Calculated with PBEsol+D3(BJ) in SIESTA, the band gap and effective electron mass of 6 crystals that contain silicon are set out below. The structures used had previously been relaxed with HSE06. The mean atomic mass is not a calculated result but follows from the formula.

\begin{tabular}{lrrrr}
\hline
crystal & structure & mean atomic mass (u) & band gap (eV) & electron mass (mₑ) \\
\hline
CdCu2SiTe4 & Ama2 & 97.25 & 0.361 & 0.1 \\
Li2HgSiSe4 & Ama2 & 69.80 & 1.265 & 0.1 \\
Li2HgSiSe4 & Aem2 & 69.80 & 1.744 & 0.2 \\
Si3Sn3N8 & Pm & 39.46 & 1.752 & 0.3 \\
SiC & P3m1 & 20.05 & 1.620 & 0.3 \\
SnSiO4 & P4\_122 & 35.13 & 2.599 & 0.6 \\
\hline
\end{tabular}

On the whole, a larger effective electron mass goes with a larger band gap. One departure from the tendency involves SiC and Li2HgSiSe4 (Aem2). Although SiC has the larger effective electron mass of the two, at 0.3 mₑ against 0.2 mₑ, its band gap of 1.620 eV is smaller than the 1.744 eV of Li2HgSiSe4 (Aem2).

Band gaps calculated with PBEsol+D3(BJ) are usually smaller than measured ones.